The following table contains the Fermi velocity and net spin moment per atom of 7 crystals that contain manganese. All values are calculated, using PBE in Elk 10.4.9. The geometries were not relaxed in these calculations but taken from an earlier relaxation with PBEsol.

| crystal | structure | mean Fermi velocity (×10⁵ m/s) | net moment per atom (μB) |
|---|---|---|---|
| MnPd | CsCl type | 5.938 | 2.215 |
| MnS | rock salt | 5.754 | 2.117 |
| MnZn | CsCl type | 3.128 | 1.382 |
| Mn2CoNi | P2/m | 2.042 | 1.283 |
| MnNi2Si | Heusler | 3.913 | 0.939 |
| TiMnHg2 | P4/mmm | 1.568 | 0.000 |
| MnS | NiAs type | 2.604 | 0.000 |

A higher Fermi velocity generally goes together with a larger net spin moment per atom in this table. Comparing MnNi2Si with MnZn gives a counterexample. The Fermi velocity is higher for MnNi2Si (3.913 ×10⁵ m/s against 3.128 ×10⁵ m/s), while the net spin moment per atom is smaller (0.939 μB against 1.382 μB).